# The bulk modulus and transverse speed of sound of selected crystals of four elements, as calculated

This data set lists the bulk modulus and transverse speed of sound of 16 crystals of four elements, all calculated with MACE-MPA-0 in MACE.

```
crystal,structure,bulk modulus (GPa),transverse speed of sound (km/s)
Hf2Ta3NbC6,Pm,342.16,4.2
ScBS2O,Cc,92.59,3.8
ZrNb2CrN4,Cm,261.90,3.8
LaTiAl2O6,P-3m1,153.21,3.4
HfTiCrN3,Imm2,217.84,3.3
MgTiTa2O8,P2,156.38,3.3
Co2Ni2IrSi10,R3m,179.59,3.0
ZrTa2SiC2,P-3m1,199.14,2.8
LiAgSb2O6,R32,144.65,2.6
Zn2GaAgS4,Aem2,64.95,2.4
Co6SiGeSn,P-6,154.76,2.3
TaWSiC,R3m,166.87,2.1
GaAuAsCl,I2_12_12_1,23.25,1.3
Cs4VInP4,I222,22.46,1.3
Cs2InAuI6,P4/mmm,18.02,1.2
CuAuSn6Bi2,C2,46.38,0.9
```

- A higher transverse speed of sound mostly goes together with a higher bulk modulus in this set, with some exceptions.
- An example that runs the other way is ScBS2O, whose transverse speed of sound of 3.8 km/s is higher than the 2.8 km/s of ZrTa2SiC2, while its bulk modulus, 92.59 GPa, is lower than the 199.14 GPa found for ZrTa2SiC2.
- Taken together, the 3 crystals in the table that contain gold reach a mean transverse speed of sound of 1.1 km/s, while the others average 2.9 km/s.